For 7 crystals that contain caesium, the minimum direct gaps given below were obtained from PBE calculations carried out in Elk 10.4.9. All values refer to crystal structures that had been relaxed with r2SCAN in an earlier step. The mean atomic mass listed in the table is obtained from the formula and does not depend on the calculations.

\begin{tabular}{lrr}
\hline
crystal & minimum direct gap (eV) & mean atomic mass (u) \\
\hline
CsCaF3 (cubic perovskite) & 7.2 & 46.0 \\
Cs2ClF (R-3m) & 5.0 & 80.1 \\
CsCaBr3 (cubic perovskite) & 4.7 & 82.5 \\
CsCl (rock salt) & 5.0 & 84.2 \\
Cs2O (R-3m) & 1.5 & 93.9 \\
CsI (CsCl type) & 3.9 & 129.9 \\
CsAu (CsCl type) & 1.6 & 164.9 \\
\hline
\end{tabular}

A larger minimum direct gap is, for most entries, accompanied by a lower mean atomic mass. This does not apply to every pair. CsCl has a larger minimum direct gap than CsCaBr3 (5.0 eV and 4.7 eV) and nevertheless a higher mean atomic mass (84.2 u and 82.5 u). The minimum direct gap ranges from 1.5 eV for Cs2O to 7.2 eV for CsCaF3.